# Crystals that contain niobium compared by Young's modulus and elastic constant C11

For 13 crystals that contain niobium, the Young's modulus and elastic constant C11 listed here come from calculations with PET-MAD-S 1.6, carried out in UPET 0.3.1.

| crystal | structure | Young's modulus (GPa) | C11 (GPa) |
|---|---|---|---|
| HfNbW4C6 | P3m1 | 354.2 | 463.93 |
| Zr2NbMo2C5 | I4/mmm | 339.4 | 413.84 |
| Ti3Nb2N5 | R-3m | 326.1 | 411.44 |
| NbSi4C5 | P3m1 | 320.4 | 426.59 |
| TiNb4C2N3 | R3m | 283.2 | 377.01 |
| TaNbC | P31m | 276.7 | 372.43 |
| Nb2RuMo | P4/mmm | 210.3 | 349.01 |
| HfNbSiC | R3m | 210.0 | 264.54 |
| NbMo2 | P-3m1 | 196.5 | 259.97 |
| TiNbPtRu | P4mm | 154.5 | 247.31 |
| TaNb2W | Heusler | 116.3 | 191.15 |
| NbGe | rock salt | 104.5 | 324.29 |
| NbGaBr6 | R-3 | 15.4 | 20.48 |

Broadly speaking, a higher elastic constant C11 goes hand in hand with a higher Young's modulus in this table. NbGe and NbMo2 go against the tendency: NbGe has the higher elastic constant C11 of the two (324.29 GPa against 259.97 GPa), while its Young's modulus is lower (104.5 GPa against 196.5 GPa). NbGaBr6 has the lowest Young's modulus in the table (15.4 GPa), and HfNbW4C6 the highest (354.2 GPa). The 6 crystals in the table that contain carbon have a mean Young's modulus of 297.3 GPa, compared with 160.5 GPa for the rest.